### Volume per atom, formation energy and band gap for a set of crystals of space group Pm that contain arsenic

Below are calculated values of volume per atom, formation energy and band gap for 8 crystals of space group Pm that contain arsenic. The calculations used LDA in GPAW 26.7.0. The column of mean atomic mass comes from the formula, not from the calculations.

| crystal | mean atomic mass (u) | volume per atom (Å³) | formation energy (eV/atom) | band gap (eV) |
|---|---|---|---|---|
| Ga2Sb2As3P | 79.84 | 25.0 | -0.055 | 0.61 |
| In4SbAs2P | 95.23 | 27.9 | -0.165 | 0.00 |
| GaIn3SbAs2P | 89.60 | 26.6 | -0.182 | 0.00 |
| AlGaIn2SbAs3 | 84.11 | 26.1 | -0.223 | 0.00 |
| Al3SbAs3P | 57.31 | 22.7 | -0.225 | 0.00 |
| Al5Ga2In3As10 | 68.40 | 23.7 | -0.345 | 0.61 |
| Al3InAs3P | 56.44 | 22.8 | -0.414 | 1.01 |
| Al3GaAs3P | 50.80 | 21.8 | -0.455 | 1.14 |

Crystals with a larger volume per atom mostly have a higher mean atomic mass as well. The tendency has exceptions. Al3InAs3P and Al3SbAs3P do not fit the tendency. The volume per atom is 22.8 Å³ for Al3InAs3P and 22.7 Å³ for Al3SbAs3P. The mean atomic mass is 56.44 u for Al3InAs3P and 57.31 u for Al3SbAs3P, so the mean atomic mass of Al3InAs3P is lower. The largest volume per atom here is 27.9 Å³, for In4SbAs2P. The smallest is 21.8 Å³, for Al3GaAs3P. Split the table into the 5 crystals that contain aluminium and the rest. The mean volume per atom is 23.4 Å³ for the first group and 26.5 Å³ for the second. As a rule, LDA underestimates band gaps compared with measurement.